This table gives formation energy and minimum direct gap for 18 crystals of four elements. None of these values are measured. They come from PBEsol calculations carried out in VASP 6.6.1.

```
crystal              formation energy (eV/atom)  minimum direct gap (eV)
AlIn2AsN4 (Pm)                           -0.128                      1.0
MgCd4Te3Se2 (I-4m2)                      -0.569                      0.7
ZnCd4SeS4 (Cm)                           -0.630                      0.9
MgZnSnSe4 (I-4)                          -0.645                      1.2
Be3Cd3SeS5 (Cm)                          -0.705                      1.8
Mg2Zn3CdS6 (P3m1)                        -0.960                      1.7
Mg3Cd3SeS5 (Pmm2)                        -0.963                      0.9
LuGe3H3O6 (R3m)                          -1.440                      2.1
Rb2LiBiCl6 (P4/mmm)                      -1.552                      1.5
V2SbAsO8 (P1)                            -1.907                      1.3
ZnSi2GeO6 (R3)                           -2.167                      3.3
BaZrGa2O6 (R32)                          -2.424                      2.6
ScTaPb2O6 (Fm-3m)                        -2.457                      2.5
TiSi2SnO8 (P-4m2)                        -2.501                      3.6
HfTiGe2O8 (C222)                         -2.523                      3.0
ZrHfGe2O8 (P2)                           -2.581                      3.1
CaZnCd2F8 (Immm)                         -2.607                      3.7
PaBa2LaO6 (Fm-3m)                        -3.318                      3.4
```

Crystals with a higher formation energy mostly have a smaller minimum direct gap, though this is a tendency and not a strict rule. The trend does not hold for Be3Cd3SeS5 and V2SbAsO8. The formation energy is -0.705 eV/atom for Be3Cd3SeS5 and -1.907 eV/atom for V2SbAsO8, while the minimum direct gap is 1.8 eV and 1.3 eV respectively, so the minimum direct gap of Be3Cd3SeS5 is larger. Looking at the formation energy column, the largest value is -0.128 eV/atom for AlIn2AsN4 and the smallest is -3.318 eV/atom for PaBa2LaO6.